### Table of calculated mean nearest-neighbour distance and density for crystals that contain hafnium

For 12 crystals that contain hafnium, the mean nearest-neighbour distance and density were calculated with PBE using CP2K. The results are collected in the following table.

| crystal | structure | mean nearest-neighbour distance (Å) | density (g/cm³) |
|---|---|---|---|
| Hf4TiSi2SnO16 | P-4m2 | 1.820 | 7.0 |
| HfSiGeSnO8 | P-1 | 1.886 | 6.7 |
| HfTi2Pb3O9 | P-3m1 | 2.127 | 8.8 |
| Ba2HfTiO6 | Pmm2 | 2.159 | 7.0 |
| HfTiCN | R3m | 2.207 | 9.5 |
| HfNbCN | P3m1 | 2.243 | 10.7 |
| Zr2HfN3 | P-3m1 | 2.262 | 9.4 |
| CaHfTeO2 | I4mm | 2.373 | 7.0 |
| HfPtRuSi2 | I-4m2 | 2.475 | 11.2 |
| HfTiSi2 | P2_1/m | 2.537 | 7.3 |
| HfTi2MoSi4 | Pmm2 | 2.585 | 6.4 |
| Hf5Ti5Nb2 | Pm | 2.866 | 9.3 |

The mean nearest-neighbour distance ranges from 1.820 Å for Hf4TiSi2SnO16 to 2.866 Å for Hf5Ti5Nb2. The density and the mean nearest-neighbour distance do not appear to be related in any systematic way here. For Zr2HfN3 and Hf5Ti5Nb2, the density values of 9.4 g/cm³ and 9.3 g/cm³ are nearly equal, whereas the mean nearest-neighbour distance values of 2.262 Å and 2.866 Å are not.